### Calculation record: static permittivity, band gap, electronic permittivity and volume per atom of crystals that contain silicon

For 11 crystals that contain silicon, the static permittivity, band gap, electronic permittivity and volume per atom were calculated with r2SCAN+D3(BJ)-ATM, using the unnamed code, and are listed below.

\begin{tabular}{lrrrrr}
\hline
crystal & structure & static relative permittivity & band gap (eV) & electronic relative permittivity & volume per atom (Å³) \\
\hline
SiSeS & P3m1 & 12 & 1.0 & 7.2 & 20.004 \\
MgSiAs2 & I-42d & 11 & 1.5 & 8.7 & 23.103 \\
MgZn2Si3N6 & P31m & 9 & 1.6 & 4.9 & 10.467 \\
CdSiP2 & I-42d & 12 & 1.6 & 9.6 & 21.003 \\
MgCdSi2P4 & I-4 & 11 & 1.7 & 8.6 & 20.804 \\
Si2GeN4 & Imma & 13 & 2.5 & 5.3 & 8.740 \\
Zn2SiSnO6 & R3 & 17 & 2.9 & 4.0 & 9.739 \\
Mg4SiSnO8 & F-43m & 9 & 4.0 & 3.2 & 10.300 \\
Si3N4 & Fd-3m & 12 & 4.1 & 4.9 & 8.197 \\
ZnSiO3 & R3c & 25 & 4.6 & 3.7 & 8.324 \\
La2Si2O7 & P2\_1/m & 11 & 5.5 & 3.2 & 14.695 \\
\hline
\end{tabular}

La2Si2O7 shows the largest band gap in the table, 5.5 eV. The smallest band gap, 1.0 eV, belongs to SiSeS. In most cases, a larger band gap goes with a lower electronic permittivity. The tendency does not hold for CdSiP2 compared with SiSeS. Although the band gap of CdSiP2 is larger, at 1.6 eV against 1.0 eV, its electronic permittivity of 9.6 is higher than the 7.2 of SiSeS.